Density of states near the Fermi level and mean nearest-neighbour distance of elemental crystals

The table covers 13 elemental crystals. Their density of states near the Fermi level and mean nearest-neighbour distance were not measured but calculated, using BLYP as implemented in SIESTA 5.4.2.

| crystal | DOS within 0.2 eV of the Fermi level (states/eV per atom) | mean nearest-neighbour distance (Å) |
|---|---|---|
| Li (hcp) | 0.5 | 3.004 |
| Na (bcc) | 0.4 | 3.622 |
| Ba (bcc) | 0.9 | 4.235 |
| Rh (fcc) | 1.5 | 2.763 |
| Fe (bcc) | 1.0 | 2.491 |
| Li (R-3m) | 0.5 | 3.012 |
| Rh (hcp) | 1.9 | 2.751 |
| Sr (bcc) | 0.8 | 4.091 |
| Zn (hcp) | 0.2 | 2.648 |
| Ru (hcp) | 0.9 | 2.703 |
| Ta (bcc) | 1.4 | 2.900 |
| Sc (R-3m) | 2.0 | 3.220 |
| Ta (fcc) | 1.3 | 3.007 |

Of all entries, Ba had the largest mean nearest-neighbour distance, at 4.235 Å, and Fe the smallest, at 2.491 Å. No clear connection between the mean nearest-neighbour distance and the density of states near the Fermi level appeared in these data. Li (R-3m) and Ta (fcc) showed that a similar mean nearest-neighbour distance (3.012 Å against 3.007 Å) need not mean a similar density of states near the Fermi level: they had 0.5 states/eV per atom and 1.3 states/eV per atom.